### The volume per atom and density of crystals that contain cadmium

Calculations with SevenNet-l3i5+D3(BJ) in SevenNet give the volume per atom and density of the 12 crystals that contain cadmium listed in the table below. Unlike the other columns, the mean atomic mass is not calculated but follows from the formula alone.

<table>
<tr><th>crystal</th><th>volume per atom (Å³)</th><th>mean atomic mass (u)</th><th>density (g/cm³)</th></tr>
<tr><td>MgCd7O8 (R3m)</td><td>16.18</td><td>59</td><td>6.0</td></tr>
<tr><td>In2CdTe4 (I-4)</td><td>34.69</td><td>122</td><td>5.8</td></tr>
<tr><td>CdCl2 (P-3m1)</td><td>24.80</td><td>61</td><td>4.1</td></tr>
<tr><td>CdSnO3 (Pnma)</td><td>12.46</td><td>56</td><td>7.4</td></tr>
<tr><td>CdF2 (P-3m1)</td><td>13.57</td><td>50</td><td>6.1</td></tr>
<tr><td>MgCd2Sn3O6 (P4mm)</td><td>15.67</td><td>58</td><td>6.2</td></tr>
<tr><td>CdSe (wurtzite)</td><td>28.79</td><td>96</td><td>5.5</td></tr>
<tr><td>Cd3Bi2S2Cl8 (C2/m)</td><td>26.23</td><td>74</td><td>4.7</td></tr>
<tr><td>CdI2 (P-3m1)</td><td>35.64</td><td>122</td><td>5.7</td></tr>
<tr><td>CdSnO2 (Cm)</td><td>18.84</td><td>66</td><td>5.8</td></tr>
<tr><td>CdBr2 (P-3m1)</td><td>29.07</td><td>91</td><td>5.2</td></tr>
<tr><td>CdH2O2 (P-3m1)</td><td>10.04</td><td>29</td><td>4.8</td></tr>
</table>

On the whole, the mean atomic mass is higher where the volume per atom is larger. This is a tendency, not a strict law. The tendency does not hold for CdCl2 and CdSnO2. Here the crystal with the larger volume per atom, CdCl2 (24.80 Å³ against 18.84 Å³), has the lower mean atomic mass: 61 u against 66 u. Consider the series CdF2 13.57 Å³, CdCl2 24.80 Å³, CdBr2 29.07 Å³, CdI2 35.64 Å³. One element is replaced by the next one down its group, and each time the volume per atom increases.